This table gives calculated values of the lattice parameter c and formation energy for 8 crystals of space group P2_1/m that contain silicon, obtained with PBEsol in SIESTA.

\begin{tabular}{lrr}
\hline
crystal & c (Å) & formation energy (eV/atom) \\
\hline
HfTiCo2Si2 & 6.926 & -0.908 \\
TiNbCo2Si2 & 6.904 & -0.851 \\
TiTaCo2Si2 & 6.898 & -0.850 \\
TiCo2MoSi2 & 6.852 & -0.748 \\
TiVCo2Si2 & 6.789 & -0.781 \\
TiTaSi2 & 6.432 & -0.698 \\
TiVSi2 & 6.226 & -0.652 \\
Ni2SiGe & 5.665 & -0.450 \\
\hline
\end{tabular}

The lattice parameter c ranges from 5.665 Å for Ni2SiGe to 6.926 Å for HfTiCo2Si2. Sorted by lattice parameter c, the crystals fall roughly into the reverse order by formation energy. A larger lattice parameter c usually comes with a lower formation energy. The tendency does not hold for TiCo2MoSi2 and TiVCo2Si2. The lattice parameter c of TiCo2MoSi2, 6.852 Å, is larger than that of TiVCo2Si2, 6.789 Å, but its formation energy, -0.748 eV/atom, is higher than the -0.781 eV/atom of TiVCo2Si2. The 5 crystals that contain cobalt have a mean lattice parameter c of 6.874 Å. For the others the mean is 6.108 Å.